Shear modulus, mean nearest-neighbour distance and minimum optical phonon frequency of crystals of space group R-3m

For 7 crystals of space group R-3m I computed the shear modulus, mean nearest-neighbour distance and minimum optical phonon frequency with PET-MAD-S 1.6 in UPET 0.3.1, and the results are collected in the table below.

\begin{tabular}{lrrr}
\hline
crystal & shear modulus (GPa) & mean nearest-neighbour distance (Å) & min. optical phonon at Γ (cm⁻¹) \\
\hline
Sc4InN5 & 143.77 & 2.25 & 106.2 \\
Ti5C2N3 & 171.10 & 2.13 & 137.1 \\
ZnSnSe2 & 22.88 & 2.77 & -62.3 \\
Y4GaN5 & 84.00 & 2.37 & 60.5 \\
Ni3Sn2P2 & 35.53 & 2.34 & -26.9 \\
HfNb3N4 & 89.67 & 2.21 & -114.0 \\
ZnSiN2 & 116.23 & 1.98 & 110.8 \\
\hline
\end{tabular}

On the whole, a higher shear modulus goes along with a higher minimum optical phonon frequency in this set. This does not hold for HfNb3N4 and Ni3Sn2P2: the shear modulus of HfNb3N4 is higher (89.67 GPa compared with 35.53 GPa), but its minimum optical phonon frequency is lower, -114.0 cm⁻¹ against -26.9 cm⁻¹. Of all the entries, Ti5C2N3 shows the highest minimum optical phonon frequency (137.1 cm⁻¹) and HfNb3N4 the lowest (-114.0 cm⁻¹). As for the phonon table, the negative frequencies are imaginary ones written with a minus sign. Their presence means this form of the structure is not stable.